We look at 9 crystals of space group Pmma in this table. The formation energies were calculated with PBE+D3(BJ), using VASP. The column for mean atomic mass needs no calculation. The formula gives it directly.

```
crystal  formation energy (eV/atom)  mean atomic mass (u)
NbMoS4                       −1.076                 52.85
NbWS4                        −1.050                 67.50
AuHg3S2                       0.006                143.81
KHg3O2                       −0.144                112.14
WSnS4                        −0.415                 71.80
HgPbO2                       −0.621                109.95
MoTeSe                       −0.463                100.84
NaHg3O2                      −0.312                109.46
VMoS4                        −0.982                 45.86
```

The formation energy spans a range from −1.076 eV/atom for NbMoS4 to 0.006 eV/atom for AuHg3S2. Crystals with a higher mean atomic mass tend to have a higher formation energy as well. Compare HgPbO2 with WSnS4. The mean atomic mass is 109.95 u for HgPbO2 and 71.80 u for WSnS4. By the tendency, you would expect the opposite of what we find: the formation energy of HgPbO2 is lower, −0.621 eV/atom against −0.415 eV/atom. The mean atomic mass of KHg3O2 is 112.14 u, that of HgPbO2 is 109.95 u. These are close. Yet the formation energy is −0.144 eV/atom for KHg3O2 and −0.621 eV/atom for HgPbO2.